## Crystals of space group R3 that contain oxygen, with calculated Poisson's ratio and elastic constant C11

Here you will find 16 crystals of space group R3 that contain oxygen, each with its Poisson's ratio and elastic constant C11. None of these values are measured. They come from MACE-MPA-0 calculations run in MACE 0.3.16.

| crystal | Poisson's ratio | C11 (GPa) |
|---|---|---|
| GaFeBi2O6 | 0.3048 | 211 |
| Na3PH6O7 | 0.3090 | 68 |
| TiAlGa2O6 | 0.3108 | 327 |
| Cu4SiGeSn2O12 | 0.3644 | 284 |
| KLiBi2O6 | 0.2529 | 121 |
| LiAgIr2O6 | 0.3484 | 258 |
| MgTiZnSnO6 | 0.3062 | 246 |
| HfZn2GeO6 | 0.2785 | 327 |
| ScIn3O6 | 0.3178 | 266 |
| NaLiGeTeO6 | 0.2532 | 204 |
| La5YO9 | 0.3757 | 186 |
| Sc2GaInO6 | 0.3090 | 281 |
| Mn2NiSnO6 | 0.3234 | 288 |
| Sc2SnPbO6 | 0.3245 | 237 |
| SrAl2SnO6 | 0.2775 | 315 |
| LuGaO3 | 0.2967 | 289 |

In this table the Poisson's ratio and the elastic constant C11 show no clear relation. La5YO9 has the highest Poisson's ratio in the table, at 0.3757. The lowest Poisson's ratio belongs to KLiBi2O6, at 0.2529. Na3PH6O7 (0.3090) and TiAlGa2O6 (0.3108) are close in Poisson's ratio, but their elastic constants C11 differ clearly, at 68 GPa and 327 GPa. The mean Poisson's ratio is 0.2848 among the 3 crystals that contain lithium and 0.3153 among the others. Whether all of these crystals can be made is not something these calculations show. A few of them exist only on paper.